Elastic constant C44, band gap and Debye temperature of crystals that contain beryllium

This table gathers calculated elastic constant C44, band gap and Debye temperature for 12 crystals that contain beryllium. The calculations were done in VASP 6.6.1 with PBEsol.

<table>
<tr><th>crystal</th><th>structure</th><th>C44 (GPa)</th><th>band gap (eV)</th><th>elastic Debye temperature (K)</th></tr>
<tr><td>Be2C</td><td>antifluorite</td><td>211</td><td>1.06</td><td>1682.59</td></tr>
<tr><td>BeS</td><td>zinc blende</td><td>83</td><td>2.91</td><td>713.50</td></tr>
<tr><td>Be4Te3O</td><td>P-43m</td><td>61</td><td>0.00</td><td>380.48</td></tr>
<tr><td>BeAl2SiAs4</td><td>I-42m</td><td>59</td><td>1.05</td><td>414.83</td></tr>
<tr><td>BeCuS2</td><td>P-4m2</td><td>53</td><td>0.00</td><td>418.18</td></tr>
<tr><td>Zn2BeS3</td><td>P3m1</td><td>36</td><td>2.75</td><td>419.96</td></tr>
<tr><td>BeHgS2</td><td>P3m1</td><td>29</td><td>0.76</td><td>277.09</td></tr>
<tr><td>BeHgS2</td><td>P6_3mc</td><td>28</td><td>0.76</td><td>275.55</td></tr>
<tr><td>BeCd2Se3</td><td>I-4m2</td><td>25</td><td>1.02</td><td>227.13</td></tr>
<tr><td>ZnBeTe2</td><td>P3m1</td><td>25</td><td>1.64</td><td>263.88</td></tr>
<tr><td>BeAg2SnSe4</td><td>I-42m</td><td>24</td><td>0.00</td><td>207.55</td></tr>
<tr><td>NaBeBi</td><td>P6_3/mmc</td><td>11</td><td>0.74</td><td>229.11</td></tr>
</table>

As a rule of thumb for this table, the elastic constant C44 is higher in crystals whose Debye temperature is higher. Zn2BeS3 and Be4Te3O go against this. Although Zn2BeS3 has the higher Debye temperature of the two, 419.96 K against 380.48 K, its elastic constant C44 is lower, 36 GPa against 61 GPa. Of the crystals in the table, Be2C has the highest Debye temperature, at 1682.59 K, and BeAg2SnSe4 has the lowest Debye temperature, at 207.55 K. With PBEsol, calculated band gaps tend to come out smaller than the measured values.